### Mean nearest-neighbour distance and surface energy of films that contain carbon

This table holds mean nearest-neighbour distance and surface energy for 12 films that contain carbon. The calculations used MACE-MPA-0 as implemented in MACE 0.3.16.

| crystal | crystal structure | film | mean nearest-neighbour distance (Å) | surface energy (J/m²) |
|---|---|---|---|---|
| Li2CN2(100) | I4/mmm | 3.7 Å | 1.54 | 0.49 |
| KCO2(010) | Pbam | 16.6 Å | 1.63 | 1.13 |
| TiV2C2(11-20) | R-3m | 8.8 Å | 2.01 | 2.90 |
| Mo2C(010) | Pbcn | 9.0 Å | 2.08 | 2.95 |
| HfMoCN(11-20) | P3m1 | 7.5 Å | 2.09 | 2.07 |
| Nb2CN(11-20) | R-3m | 6.3 Å | 2.11 | 2.23 |
| Ta2C(11-20) | CdI2 type | 4.6 Å | 2.11 | 3.05 |
| HfTa2Mo2C5(110) | C2/m | 11.9 Å | 2.12 | 2.68 |
| MoC(11-20) | WC type | 7.2 Å | 2.13 | 3.20 |
| TaNbC2(110) | P4/mmm | 4.5 Å | 2.14 | 1.86 |
| TaC(110) | rock salt | 11.1 Å | 2.18 | 2.65 |
| HfC(001) | rock salt | 14.0 Å | 2.29 | 2.01 |

MoC(11-20) has the highest surface energy, at 3.20 J/m². Li2CN2(100) has the lowest surface energy, at 0.49 J/m². We see no clear link between the mean nearest-neighbour distance and the surface energy here.

Of the crystals, 3 contain nitrogen. Their mean surface energy is 1.60 J/m², against 2.49 J/m² for the others. The mean nearest-neighbour distance of MoC(11-20) is 2.13 Å, close to the 2.14 Å of TaNbC2(110). Yet the surface energy is 3.20 J/m² for MoC(11-20) and 1.86 J/m² for TaNbC2(110).